Data set on single layers: band gap and net spin moment per atom

Listed below are 14 single layers and their band gap and net spin moment per atom, each computed in VASP with HSE06. Prior to these calculations, the structures had been relaxed using PBE.

```
crystal      band gap (eV)  net moment per atom (μB)
CrBr3                 3.04                      0.75
Fe2AsI                0.00                      1.64
Cr2Si2Te5S            1.11                      0.60
MnBi2Te2S2            1.09                      0.71
VBiBr6                2.33                      0.25
MnF2                  4.90                      1.67
GdYBr6                5.38                      0.88
CrBi2Te2S2            0.00                      0.57
ZrVSe4                0.00                      0.20
VSn2Se2S4             0.00                      0.11
Mn2SbPSe6             0.00                      0.80
La2MnTe2Se2           2.23                      0.71
NiO                   0.00                      0.72
FeTe                  0.00                      1.43
```

For the crystals listed here, the net spin moment per atom and the band gap appear to be unrelated. The net spin moments per atom range from 0.11 μB for VSn2Se2S4 to 1.67 μB for MnF2.